# Table of defect formation energy and gap between filled and empty levels for point defects in crystals that contain tin

For each of 13 point defects in crystals that contain tin, the table gives defect formation energy and gap between filled and empty levels. The values come from calculations with PBEsol, carried out in VASP.

```
crystal,crystal structure,defect,defect formation energy (eV),gap between filled and empty levels (eV)
Ba2TiSnO6,Amm2,"Sn-on-Ti antisite, cell of 40 atoms",4.595,2.31
GeSn3O8,Cmmm,"O vacancy (site 1 of 3), cell of 47 atoms",4.035,1.37
SnS2,Fd-3m,"S-on-Sn antisite, cell of 24 atoms",3.369,0.84
Si2GeSn3N8,Pm,"Sn-on-Si antisite (site 2 of 2), cell of 28 atoms",3.329,1.08
BaSn2PbO6,Amm2,"Pb-on-Sn antisite, cell of 30 atoms",2.853,1.00
Si2GeSn,P-4m2,"Sn interstitial, +2% biaxial strain in the (001) plane, cell of 33 atoms",2.696,0.00
SiSn,Imm2,"Sn vacancy (site 1 of 3), cell of 29 atoms",1.215,0.00
Cd2Sn2Sb3P,C2,"Sn vacancy, cell of 31 atoms",1.113,0.03
SiSnC2,P3m1,"C vacancy (next to 1 Si and 3 Sn), cell of 35 atoms",0.997,0.00
Ge3Sn3N8,Pm,"Sn-on-Ge antisite (site 3 of 3), cell of 28 atoms",0.751,0.67
Si3Ge3Sn2,P3m1,"Si-on-Ge antisite (next to 4 Sn), cell of 32 atoms",0.136,0.00
Si14GeSn,P-42m,"Li interstitial, cell of 33 atoms",-0.044,0.00
Si2Ge2SnC,P3m1,"Ge-on-C antisite, cell of 24 atoms",-0.833,0.00
```

The table shows a tendency for the defect formation energy to be higher in crystals whose gap between filled and empty levels is larger. An exception is the Sn-on-Ge antisite in Ge3Sn3N8: its gap between filled and empty levels is larger than that of the Sn interstitial in Si2GeSn (0.67 eV against 0.00 eV), but its defect formation energy is lower (0.751 eV against 2.696 eV). For the 3 entries that contain oxygen, the mean gap between filled and empty levels is 1.56 eV, compared with 0.26 eV for all other entries.

The energies listed are for neutral defects, with the pure elements as the reservoir for exchanged atoms.